This table covers 12 crystals that contain titanium. For each crystal it gives the bulk modulus, shear modulus and longitudinal speed of sound. The values come from calculations with PBEsol in the unnamed plane-wave code.

```
crystal           bulk modulus (GPa)  shear modulus (GPa)  longitudinal speed of sound (km/s)
HfTi2WO8 (Pmm2)                  111                   33                                5.75
TiAl2Rh (P3m1)                   125                   60                                6.04
TiCu4Ag (F-43m)                  158                   71                                5.37
TiTaMo4 (Cmmm)                   236                  108                                5.92
TiSiO4 (I-4m2)                   218                   95                                9.45
ZrTiAg (P4/nmm)                  119                   43                                4.89
Ti2Ta3 (I4/mmm)                  161                   29                                4.02
TiO2 (Pnma)                       72                   25                                6.26
TiGa2Ag (P-6m2)                  114                   57                                4.98
TiNbPC (P4/mmm)                  213                  132                                8.12
ZrTiPb2O6 (P4mm)                 113                   45                                4.67
HfTiN2 (P-6m2)                   279                  158                                6.95
```

As a rule, a higher shear modulus goes with a higher bulk modulus in this table. Compare TiGa2Ag with Ti2Ta3. TiGa2Ag has a shear modulus of 57 GPa, Ti2Ta3 one of 29 GPa. Still, TiGa2Ag has a lower bulk modulus, with 114 GPa against 161 GPa. The bulk modulus ranges from 72 GPa for TiO2 to 279 GPa for HfTiN2.